# C-axis thermal expansion coefficient at 300 K and Debye temperature of crystals that contain aluminium

The table lists the c-axis thermal expansion coefficient at 300 K and Debye temperature of 8 crystals that contain aluminium. The values were calculated with PBEsol in VASP.

```
crystal,structure,c-axis thermal expansion coefficient at 300 K (×10⁻⁶/K),elastic Debye temperature (K)
Al3Cu,P4/mmm,17.18,487.2
AlGa2Sb3,P3m1,5.55,263.4
AlBSbN,R3m,5.25,462.3
Al2BAs3,P3m1,1.90,416.5
AlNiCu,P3m1,7.76,425.4
AlAg,NiAs type,13.97,278.9
Al3P2N,P3m1,-1.38,556.4
AlB2,P6/mmm,15.46,1057.4
```

The lowest Debye temperature is found for AlGa2Sb3, with 263.4 K. The highest is found for AlB2, with 1057.4 K. Knowing the Debye temperature of a crystal in this table says little about its c-axis thermal expansion coefficient at 300 K. The table holds 3 crystals that contain boron. The mean Debye temperature is 645.4 K for these and 402.3 K for the rest.